Crystals that contain lanthanum: minimum direct gaps

For 13 crystals that contain lanthanum, the table gives minimum direct gaps. Everything in it was computed with PBE in CP2K 2026.2. Before these calculations, the structures had been relaxed with PBEsol, which is another method. The values for mean atomic mass follow from the formula alone and weren't calculated.

```json
[
  {"crystal": "LaScAl2O6 (P4/nbm)", "mean atomic mass (u)": 33.4, "minimum direct gap (eV)": 2.857},
  {"crystal": "LaYV2O8 (I-4m2)", "mean atomic mass (u)": 38.1, "minimum direct gap (eV)": 2.981},
  {"crystal": "LaYSc2O6 (I-42m)", "mean atomic mass (u)": 41.4, "minimum direct gap (eV)": 3.209},
  {"crystal": "LaYSc2O6 (P4/mmm)", "mean atomic mass (u)": 41.4, "minimum direct gap (eV)": 2.510},
  {"crystal": "LaYMgO4 (I4mm)", "mean atomic mass (u)": 45.2, "minimum direct gap (eV)": 2.901},
  {"crystal": "LaYGa2O6 (R32)", "mean atomic mass (u)": 46.3, "minimum direct gap (eV)": 3.910},
  {"crystal": "La4Ti3O12 (R-3)", "mean atomic mass (u)": 46.9, "minimum direct gap (eV)": 2.978},
  {"crystal": "LaCrO3 (R-3c)", "mean atomic mass (u)": 47.8, "minimum direct gap (eV)": 1.714},
  {"crystal": "LaGaO3 (Imma)", "mean atomic mass (u)": 51.3, "minimum direct gap (eV)": 3.582},
  {"crystal": "LaGaO3 (R-3c)", "mean atomic mass (u)": 51.3, "minimum direct gap (eV)": 3.820},
  {"crystal": "LaLuZr2O7 (Imma)", "mean atomic mass (u)": 55.3, "minimum direct gap (eV)": 3.122},
  {"crystal": "LaBiO3 (R3c)", "mean atomic mass (u)": 79.2, "minimum direct gap (eV)": 3.308},
  {"crystal": "La2Se2O (P2_1/c)", "mean atomic mass (u)": 90.4, "minimum direct gap (eV)": 2.123}
]
```

As far as this table goes, the mean atomic mass doesn't follow the minimum direct gap in any consistent way.